Crystals that contain nitrogen with their computed refractive index at 589 nm, extinction coefficient at 589 nm and mean nearest-neighbour distance

This entry collects 14 crystals that contain nitrogen. For each one, the refractive index at 589 nm, extinction coefficient at 589 nm and mean nearest-neighbour distance were calculated with r2SCAN, and the runs were done in VASP 6.6.1.

```
crystal             refractive index at 589 nm  extinction coefficient at 589 nm  mean nearest-neighbour distance (Å)
Si3Sn3N8 (Pm)                              2.3                               0.0                                1.813
Al6AsN5 (P31m)                             2.4                               0.0                                1.936
Sc3GaN4 (P-43m)                            2.7                               0.0                                2.041
CsMg4AsN2 (P4/mmm)                         2.6                               0.1                                2.400
ZnSiN2 (Pna2_1)                            2.2                               0.0                                1.813
ScB3N4 (P-43m)                             2.5                               0.0                                1.695
CsZn4AsN2 (P4/mmm)                         3.4                               0.3                                2.324
SiN2 (Pa-3)                                2.3                               0.0                                1.614
Al2AsN (Cm)                                3.0                               0.0                                2.076
ScN (zinc blende)                          2.7                               0.0                                2.115
CaMg2BiN (P4/mmm)                          3.7                               0.9                                2.444
CuAsN2 (C2)                                2.7                               0.8                                1.854
CuAsN2 (P1)                                1.8                               1.1                                1.834
Sc3Ga5N8 (I-4m2)                           2.6                               0.0                                1.990
```

Crystals with a larger mean nearest-neighbour distance tend to have a higher refractive index at 589 nm as well, though the trend has exceptions. A case that breaks the pattern is CsMg4AsN2. Its mean nearest-neighbour distance of 2.400 Å is larger than the 2.076 Å of Al2AsN, and yet its refractive index at 589 nm, at 2.6, is lower than the 3.0 of Al2AsN.

The refractive index at 589 nm spans a range from 1.8 for CuAsN2 (P1) up to 3.7 for CaMg2BiN, which mark the lowest and highest values in the set. For the 3 entries that contain silicon, the refractive index at 589 nm averages 2.3. For all other entries the average is 2.7. CuAsN2 (C2) and CuAsN2 (P1) are almost equal in mean nearest-neighbour distance, at 1.854 Å and 1.834 Å. In refractive index at 589 nm they are clearly apart, at 2.7 and 1.8.